# Volume per atom and formation energy across crystals that contain aluminium

What the table holds is the volume per atom and formation energy of 16 crystals that contain aluminium, and every value comes from an SG4 calculation run in VASP 6.6.1.

```
crystal     structure  volume per atom (Å³)  formation energy (eV/atom)
AlPd        CsCl type                 14.08                     -0.8864
AlInS2           C2/c                 22.76                     -0.7198
AlCuS2         Pmn2_1                 18.06                     -0.6660
AlAgS2          P-4m2                 20.56                     -0.6481
AlCuPd2        P4/mmm                 13.41                     -0.6309
Al6As5N          P31m                 19.97                     -0.4406
Al5Rh          I4/mcm                 16.28                     -0.4189
LiAl2AgTe4        I-4                 29.47                     -0.4188
AlInTe2        I4/mcm                 28.08                     -0.3130
Al2CuAgTe4        I-4                 28.20                     -0.2362
AlAs             Cmcm                 17.91                     -0.2223
AlInAu6        P4/mmm                 17.13                     -0.1706
Al2InAgTe4        I-4                 28.47                     -0.1578
AlInIr6        P4/mmm                 14.59                     -0.0825
Al5Cu          I4/mcm                 16.10                     -0.0199
AlGa             Cmcm                 17.87                      0.1166
```

There is no obvious connection in this table between the volume per atom of a crystal and its formation energy. Of all the crystals here, AlGa gives the highest formation energy, 0.1166 eV/atom, and AlPd the lowest formation energy, -0.8864 eV/atom.